# Calculated surface energy and mean nearest-neighbour distance, films that contain scandium

The table lists surface energy and mean nearest-neighbour distance for 20 films that contain scandium. We compute all values with MACE-MPA-0 in MACE.

| crystal | crystal structure | film | surface energy (J/m²) | mean nearest-neighbour distance (Å) |
|---|---|---|---|---|
| ScP(001) | rock salt | 13.3 Å | 0.86 | 2.621 |
| ScRh(110) | CsCl type | 9.0 Å | 1.51 | 2.742 |
| ScSb3Te2Se(11-20) | R3m | 10.4 Å | 0.06 | 2.795 |
| ScHfTaO6(100) | P4_2nm | 7.2 Å | 1.07 | 1.970 |
| ScAl2GaO6(10-10) | P-3m1 | 5.4 Å | 0.90 | 1.867 |
| ScAg(110) | CsCl type | 12.2 Å | 1.06 | 2.921 |
| ScInO3(11-20) | R3m | 5.1 Å | 1.10 | 2.015 |
| ScAlO3(100) | C2/m | 18.5 Å | 0.52 | 1.843 |
| LiSc2Pt(110) | Heusler | 9.3 Å | 1.04 | 2.775 |
| Sc2In(10-10) | P6_3/mmc | 4.3 Å | 1.18 | 2.971 |
| ScAlN2(100) | C2/m | 19.7 Å | 1.07 | 2.089 |
| ScNb(11-20) | WC type | 6.1 Å | 1.22 | 2.836 |
| LaScO3(100) | Pnma | 8.7 Å | 1.04 | 2.124 |
| Sc2TaNbO8(010) | Cmmm | 10.4 Å | 0.51 | 2.001 |
| ScIn2Cu3O6(010) | C2/m | 14.8 Å | 0.86 | 1.925 |
| ScAuO2(10-10) | P6_3/mmc | 8.4 Å | 0.80 | 2.061 |
| YSc4N5(100) | C2/m | 4.7 Å | 2.58 | 2.043 |
| Sc2Ta2GaAs(110) | F222 | 4.5 Å | 1.28 | 2.678 |
| ScTaO4(001) | P2/c | 5.2 Å | 1.08 | 1.918 |
| ScTe(10-10) | NiAs type | 3.5 Å | 0.58 | 2.907 |

Comparing the mean nearest-neighbour distance with the surface energy across the table reveals no clear pattern.